**Table of calculated density and effective hole mass: crystals that contain antimony**

This memo collects calculated density and effective hole mass for 9 crystals that contain antimony. The calculations were run with WC in GPAW 26.7.0.

| crystal | density (g/cm³) | hole mass (mₑ) |
|---|---|---|
| LiSbS2 (P3m1) | 3.25 | 0.120 |
| Al3SbAs2 (P3m1) | 3.92 | 0.227 |
| Al2SbAs (P-4m2) | 4.02 | 0.187 |
| Al3Sb2As (I-4m2) | 4.10 | 0.183 |
| Al2Ga2SbAs2P (Aem2) | 4.35 | 0.161 |
| Al3Ga3Sb2As3P (P31m) | 4.50 | 0.176 |
| GaAlSb2 (R3m) | 4.90 | 0.080 |
| GaAlSb2 (P-4m2) | 4.90 | 0.095 |
| TaFeSb (half-Heusler) | 11.61 | 0.932 |

Knowing the density of a crystal in this table says little about its effective hole mass. Of the crystals in the table, TaFeSb has the largest effective hole mass, at 0.932 mₑ, and GaAlSb2 (R3m) has the smallest, at 0.080 mₑ.